**Computed gap between filled and empty levels and maximum atomic spin moment in point defects in crystals that contain bismuth**

This table holds 6 point defects in crystals that contain bismuth. The gap between filled and empty levels and maximum atomic spin moment shown for each were calculated with PBEsol in GPAW 26.7.0. All calculations start from structures relaxed with another method, PBE.

```
crystal,crystal structure,defect,gap between filled and empty levels (eV),max. spin moment of an atom (μB)
AlFe2BiO6,R3,"Pb-doped, cell of 40 atoms",0.1,3.644
BiFeO3,R3c,"Pb-doped, cell of 30 atoms",0.0,3.628
BiSbSe3,–,"25% Mn, sheet",0.0,3.581
LiBiO3,R-3c,16.7% N,0.4,0.345
Li2NbBiO6,R-3,16.7% P,0.4,0.273
TiWBi2O8,C2,12.5% N,0.5,0.271
```

The largest maximum atomic spin moment in the table belongs to Pb-doped AlFe2BiO6 (3.644 μB), the smallest to TiWBi2O8 with 12.5% N (0.271 μB). As a rule, where the maximum atomic spin moment is larger, the gap between filled and empty levels is smaller. Compare Pb-doped AlFe2BiO6 with BiSbSe3 with 25% Mn: with maximum atomic spin moment values of 3.644 μB and 3.581 μB, the maximum atomic spin moment of Pb-doped AlFe2BiO6 is larger. Its gap between filled and empty levels, however, is larger, at 0.1 eV against 0.0 eV.